Minimum direct gap and effective electron mass of crystals that contain cadmium

Below you'll find 10 crystals that contain cadmium with their minimum direct gap and effective electron mass. These are calculated values. The method was PBEsol, run in GPAW 26.7.0. The geometries come from an earlier relaxation with r2SCAN. That is not the method behind the values here. The mean atomic mass was not calculated. It is read off from the formula of each crystal.

```
crystal      structure  mean atomic mass (u)  minimum direct gap (eV)  electron mass (mₑ)
MgCdW2O8            P2                 52.70                    2.937               2.157
CaMg2CdS4           Cm                 41.17                    2.433               0.244
CaMg2CdTe4          Cm                 88.94                    1.680               0.163
CdPbSe2           P3m1                119.39                    1.515               0.353
CdPbTe2           P3m1                143.70                    1.323               0.326
Cd2PbSe3          P3m1                111.49                    0.914               0.197
ZnCdSeS             Pm                 72.21                    0.814               0.097
Zn3Cd5Se4S4         Cm                 75.14                    0.659               0.088
MgCd3Te2Se2       P3m1                 96.83                    0.432               0.076
Cd4TeSeS2           Cm                 90.04                    0.357               0.066
```

Crystals with a larger effective electron mass mostly have a larger minimum direct gap as well. It is a tendency, not a strict rule. CdPbSe2 and CaMg2CdS4 go against this. CdPbSe2 has the larger effective electron mass, 0.353 mₑ against 0.244 mₑ. Yet its minimum direct gap is smaller, 1.515 eV against 2.433 eV. MgCdW2O8 comes out with the largest minimum direct gap, 2.937 eV. At the other end is Cd4TeSeS2, with 0.357 eV. The 6 crystals that contain selenium have a mean minimum direct gap of 0.782 eV. The others average 2.093 eV.